Below are 9 crystals of the Cu3Au type, each with its formation energy, Fermi velocity and lattice parameter a as calculated with r2SCAN in VASP.

```
crystal,formation energy (eV/atom),mean Fermi velocity (×10⁵ m/s),a (Å)
Zn3Ni,-0.16,9.56,3.694
Rb3Sr,0.13,5.17,6.913
HfAg3,0.25,3.62,4.200
GaPt3,-0.46,3.50,3.911
CeZr3,0.13,3.40,4.602
VCo3,-0.02,3.10,3.477
V3Pd,0.02,2.75,3.808
Ti3Cu,0.04,1.62,3.963
Sc3Cu,0.06,1.29,4.339
```

The lattice parameter a ranges from 3.477 Å for VCo3 up to 6.913 Å for Rb3Sr. Crystals with a higher formation energy mostly have a larger lattice parameter a too. Compare VCo3 and GaPt3. The formation energy of VCo3 is higher, −0.02 eV/atom against −0.46 eV/atom, but its lattice parameter a is smaller: 3.477 Å against 3.911 Å.